Crystals that contain barium: elastic constant C12 and volume per atom

For 14 crystals that contain barium we tabulate the elastic constant C12 and volume per atom. These are computed results, obtained with SevenNet-l3i5 using SevenNet. The column of mean atomic masses needs no calculation, since it comes straight from the formula.

<table>
<tr><th>crystal</th><th>C12 (GPa)</th><th>volume per atom (Å³)</th><th>mean atomic mass (u)</th></tr>
<tr><td>Ba5Se4O (I4/mmm)</td><td>30.27</td><td>34.6</td><td>101.85</td></tr>
<tr><td>BaNiSe2 (R-3m)</td><td>120.44</td><td>24.6</td><td>88.49</td></tr>
<tr><td>BaSrIr2O6 (P4/mmm)</td><td>132.93</td><td>13.2</td><td>70.54</td></tr>
<tr><td>Ba2SnPbO6 (I4/m)</td><td>75.60</td><td>15.6</td><td>69.66</td></tr>
<tr><td>BaSrTa2O6 (P4/mmm)</td><td>102.55</td><td>13.8</td><td>68.28</td></tr>
<tr><td>Ba2GePbO6 (P4/mmm)</td><td>66.57</td><td>14.7</td><td>65.05</td></tr>
<tr><td>Ba2MnCdO4 (P4/mmm)</td><td>5.72</td><td>17.9</td><td>63.25</td></tr>
<tr><td>BaCaHf2O6 (P4/mmm)</td><td>83.61</td><td>14.3</td><td>63.04</td></tr>
<tr><td>Ba2ZrVS6 (P-3m1)</td><td>30.86</td><td>24.4</td><td>60.92</td></tr>
<tr><td>Ba2HfMnO6 (P4/mmm)</td><td>92.70</td><td>13.8</td><td>60.41</td></tr>
<tr><td>Ba2NbInO6 (P4/mmm)</td><td>80.83</td><td>15.0</td><td>57.84</td></tr>
<tr><td>BaSrTiSnO6 (P4/mmm)</td><td>86.22</td><td>13.5</td><td>48.75</td></tr>
<tr><td>BaNaVF6 (P312)</td><td>36.12</td><td>17.3</td><td>36.14</td></tr>
<tr><td>BaGa2Si2O8 (P-3)</td><td>66.66</td><td>15.7</td><td>35.46</td></tr>
</table>

The volume per atom and the elastic constant C12 tend to move in opposite directions: a larger volume per atom mostly goes with a lower elastic constant C12. Compare BaNiSe2 with Ba2GePbO6. The volume per atom is 24.6 Å³ for BaNiSe2 and 14.7 Å³ for Ba2GePbO6, so BaNiSe2 has the larger volume per atom, but its elastic constant C12 is higher: 120.44 GPa against 66.57 GPa. The crystals BaNiSe2 and Ba2ZrVS6 have nearly the same volume per atom (24.6 Å³ and 24.4 Å³) but clearly different elastic constants C12 (120.44 GPa and 30.86 GPa).

Bear in mind that such calculations say nothing about whether each of these crystals can be made. Some are known only on paper.